For 16 crystals that contain niobium, formation energy, volume per atom and density were computed with the unnamed plane-wave code at the PBE level and are collected below.

| crystal | structure | formation energy (eV/atom) | volume per atom (Å³) | density (g/cm³) |
|---|---|---|---|---|
| LiZrNbAg | Pmm2 | 0.188 | 18.30 | 6.781 |
| YNbInC | P6_3mc | −0.459 | 18.76 | 6.828 |
| TiNbAl2Co4 | R-3m | −0.524 | 12.85 | 6.956 |
| NbOsO4 | Cmmm | −1.684 | 11.45 | 8.394 |
| Nb4WCN4 | R3m | −0.665 | 10.83 | 9.556 |
| Zr3Nb2N5 | R-3m | −1.419 | 11.57 | 7.602 |
| ZrTa2NbN4 | P3m1 | −0.838 | 13.65 | 9.157 |
| TiNb3O8 | Cmmm | −2.639 | 11.67 | 5.390 |
| Cs4NbPtF12 | P-3m1 | −2.607 | 21.48 | 4.500 |
| HfNbO4 | R-3m | −2.798 | 10.75 | 8.635 |
| TaNb6P7 | R-3m | −0.620 | 16.29 | 6.953 |
| Sr2NbBiO6 | P4/mmm | −2.241 | 15.58 | 6.108 |
| HfTa2Nb2N5 | R3m | −1.051 | 10.98 | 12.042 |
| Sr2NbPbO6 | P4mm | −2.278 | 16.05 | 5.912 |
| NbPb2BiO6 | P4/mmm | −1.429 | 15.62 | 8.637 |
| ZrHf2NbO8 | R3m | −3.078 | 10.92 | 8.477 |

Crystals with a higher density tend to have a smaller volume per atom. This does not hold for TaNb6P7 and TiNb3O8: TaNb6P7 has the higher density (6.953 g/cm³ against 5.390 g/cm³), but its volume per atom is larger (16.29 Å³ against 11.67 Å³). Heavier atoms explain why TaNb6P7 is denser than TiNb3O8 although each atom occupies more volume. Its mean atomic mass is 68.2 u, compared with 37.9 u, and density is mean atomic mass over volume per atom. For NbPb2BiO6 and ZrHf2NbO8, the densities almost coincide at 8.637 g/cm³ and 8.477 g/cm³, while the volumes per atom are 15.62 Å³ and 10.92 Å³. With 12.042 g/cm³, the density of HfTa2Nb2N5 is the highest in the set. At the other end, Cs4NbPtF12 has 4.500 g/cm³.

Measured volumes are usually slightly smaller than those from PBE, so the calculated densities are slightly low.